# Calculated Fermi velocity and maximum atomic spin moment across crystals that contain cadmium

The table below collects the calculated Fermi velocity and maximum atomic spin moment of 8 crystals that contain cadmium, obtained with PBEsol in FLEUR. All structures had first been relaxed with PBE. As for the mean atomic mass, it follows from the formula and involves no calculation.

| crystal | structure | mean atomic mass (u) | mean Fermi velocity (×10⁵ m/s) | max. spin moment of an atom (μB) |
|---|---|---|---|---|
| GdCdHgPt | F-43m | 166.3 | 6.6 | 7.0 |
| Eu2CdHg | Heusler | 154.2 | 2.9 | 6.8 |
| MnCdTe2 | P4/mmm | 105.6 | 5.7 | 4.4 |
| MnCdO2 | R-3m | 49.8 | 2.4 | 4.3 |
| MnCd2Cu | P4/mmm | 85.8 | 4.8 | 3.8 |
| CdFeCo2 | P4/mmm | 71.5 | 2.5 | 2.7 |
| CdCoO2 | P4/mmm | 50.8 | 1.0 | 2.6 |
| VCdN2 | R-3m | 47.8 | 2.0 | 0.8 |

Crystals with a higher Fermi velocity mostly have a higher mean atomic mass as well. Against this tendency, MnCdTe2 has a higher Fermi velocity than Eu2CdHg (5.7 ×10⁵ m/s against 2.9 ×10⁵ m/s) but a lower mean atomic mass (105.6 u against 154.2 u). Across the table, the Fermi velocity is highest for GdCdHgPt (6.6 ×10⁵ m/s) and lowest for CdCoO2 (1.0 ×10⁵ m/s).